The table lists the minimum optical phonon frequency, mean nearest-neighbour distance, maximum zone-centre phonon frequency without LO shift and formation energy of 8 crystals of space group P4/mmm, calculated with MACE-MPA-0 in MACE 0.3.16.

| crystal | min. optical phonon at Γ (cm⁻¹) | mean nearest-neighbour distance (Å) | max. phonon at Γ, no LO shift (cm⁻¹) | formation energy (eV/atom) |
|---|---|---|---|---|
| Ca2NbBiO6 | -231.9 | 2.2298 | 686.79 | -2.24 |
| Zr2CO | 148.5 | 2.3159 | 394.91 | -1.77 |
| BaSiSO2 | -502.8 | 2.2504 | 366.78 | -1.73 |
| K2SnPbCl6 | -46.3 | 3.0251 | 257.99 | -1.50 |
| Mn6PtRuN2 | 89.5 | 2.0626 | 579.26 | -0.30 |
| Al5NiW2 | 84.1 | 2.6389 | 345.55 | -0.14 |
| TiCo2Ag | 113.9 | 2.6054 | 259.56 | 0.03 |
| V2CoAu | 98.3 | 2.4156 | 249.30 | 0.04 |

Crystals with a higher maximum zone-centre phonon frequency without LO shift generally had a smaller mean nearest-neighbour distance, although the trend was not strict. The trend was broken by Al5NiW2 and V2CoAu: although the maximum zone-centre phonon frequency without LO shift was higher for Al5NiW2 (345.55 cm⁻¹) than for V2CoAu (249.30 cm⁻¹), the mean nearest-neighbour distance of Al5NiW2 was larger, at 2.6389 Å against 2.4156 Å. With 3.0251 Å, K2SnPbCl6 showed the largest mean nearest-neighbour distance of all entries. At the other end, the mean nearest-neighbour distance of Mn6PtRuN2 was 2.0626 Å. The table reports imaginary phonon frequencies with a negative sign. A structure with any such frequency was taken to be unstable in that form. Whether all of these crystals can actually be made was not addressed by the calculations, and some of them exist only on paper.